This table holds the density and volume per atom for 8 crystals of two elements. None of it is measured: the numbers were computed with LDA, using VASP. The mean atomic mass is not a calculated result. It follows directly from the formula.

```
crystal             density (g/cm³)  mean atomic mass (u)  volume per atom (Å³)
BN (R3m)                        2.4                    12                   8.6
SrMg (WC type)                  2.6                    56                  36.2
BN (Imm2)                       3.6                    12                   5.8
CoS (WC type)                   6.4                    45                  11.8
SnO2 (Pa-3)                     7.7                    50                  10.9
HfGe (zinc blende)              7.9                   126                  26.4
La3Pb (Cu3Au type)              8.7                   156                  29.7
Ta4N5 (I4/m)                   13.5                    88                  10.9
```

No crystal in the table has a density above that of Ta4N5 (13.5 g/cm³) or below that of BN (R3m) (2.4 g/cm³). Where the density is higher, the mean atomic mass is usually higher too.

An exception to watch for is CoS. Its density of 6.4 g/cm³ is above the 2.6 g/cm³ of SrMg, and still its mean atomic mass (45 u) is lower than that of SrMg (56 u). It may look odd that SrMg is less dense than CoS while its atoms are heavier. The explanation is the volume per atom: 36.2 Å³ for SrMg against 11.8 Å³ for CoS. Since density is mean atomic mass over volume per atom, the extra room more than makes up for the heavier atoms.